### Point defects in crystals that contain carbon: density of states near the Fermi level, distance to the site's neighbours and change in volume per atom

Each row is one of 10 point defects in crystals that contain carbon. The density of states near the Fermi level, distance to the site's neighbours and change in volume per atom come from calculations with PBE. The program was the unnamed code.

\begin{tabular}{lrrrrr}
\hline
crystal & crystal structure & defect & DOS within 0.4 eV of the Fermi level (states/eV per atom) & mean distance to neighbours (Å) & change in volume (\%) \\
\hline
La6In2CO & P4/mmm & Cl-doped, cell of 40 atoms & 0.7 & 2.8062 & 2.8 \\
Ca3TiBi2C & P-6m2 & S-doped, cell of 28 atoms & 0.7 & 3.3667 & -1.5 \\
TaNb3C3 & R3m & V-doped, cell of 28 atoms & 0.4 & 2.0278 & -1.0 \\
Hf5NbCN5 & P3m1 & Ti-doped, cell of 36 atoms & 0.3 & 2.2540 & -0.8 \\
Ti5C2N3 & C2/m & 16.7\% B & 0.3 & 2.1791 & 1.7 \\
Ge3C & P2/m & 25\% P & 0.2 & 1.8374 & 6.3 \\
In2CO & P3m1 & Cl-doped, cell of 36 atoms & 0.2 & 2.7230 & 3.7 \\
Ge2Sn2C & Cm & 8.33\% In & 0.2 & 2.3180 & -0.5 \\
Hf4C3N & R-3m & 25\% Zr, −0.5\% biaxial strain in the (0001) plane & 0.2 & 2.3434 & 0.5 \\
Si5C & C2/m & 2.5\% B & 0.1 & 1.7688 & -1.8 \\
\hline
\end{tabular}

Of all the crystals here, Ge3C with 25% P has the largest change in volume per atom: 6.3 %. At the other end sits Si5C with 2.5% B, with -1.8 %. There is no clear link between change in volume per atom and distance to the site's neighbours in this table.